This table gathers the band gap and maximum atomic spin moment of 7 single layers, all computed at the LAK level with VASP 6.6.1. The atomic positions and cell shapes come from a prior relaxation at the PBEsol level.

| crystal | band gap (eV) | max. spin moment of an atom (μB) |
|---|---|---|
| NiICl | 1.12 | 1.479 |
| MnBiSbSe4 | 1.08 | 4.374 |
| AlFeP2S6 | 0.58 | 2.988 |
| FePS3 | 0.00 | 3.514 |
| NiRuF6 | 0.00 | 1.786 |
| MnBiSbS4 | 1.38 | 4.394 |
| NiIBr | 1.37 | 1.454 |

A close match in band gap does not guarantee a close match in maximum atomic spin moment. MnBiSbS4 and NiIBr lie at 1.38 eV and 1.37 eV in the one, yet at 4.394 μB and 1.454 μB in the other. The maximum atomic spin moment does not appear to follow the band gap in any recognisable way here.